# Lattice parameter a, elastic constant C12 and elastic constant C11 for crystals with the rock-salt structure

This table holds calculated lattice parameter a, elastic constant C12 and elastic constant C11 of 9 crystals with the rock-salt structure. Method: vdW-DF-cx, program: SIESTA.

| crystal | a (Å) | C12 (GPa) | C11 (GPa) |
|---|---|---|---|
| HfN | 4.5196 | 117.6 | 609 |
| ZrN | 4.5724 | 112.8 | 589 |
| ScN | 4.4825 | 97.9 | 422 |
| PbS | 5.9625 | 12.2 | 149 |
| InAs | 5.7080 | 27.2 | 148 |
| SnTe | 6.3646 | −0.4 | 130 |
| PbTe | 6.5033 | 4.6 | 126 |
| MgSe | 5.5167 | 29.6 | 124 |
| NaF | 4.7124 | 16.5 | 91 |

The elastic constant C12 and the lattice parameter a tend to move in opposite directions: a higher elastic constant C12 mostly comes with a smaller lattice parameter a. An exception: HfN has a higher elastic constant C12 than ScN (117.6 GPa against 97.9 GPa), while its lattice parameter a is larger (4.5196 Å against 4.4825 Å). PbTe has the largest lattice parameter a in the table, 6.5033 Å, and ScN the smallest, 4.4825 Å. Split by whether they contain nitrogen, the crystals give mean lattice parameter a values of 4.5248 Å (3 crystals) and 5.7946 Å (the rest).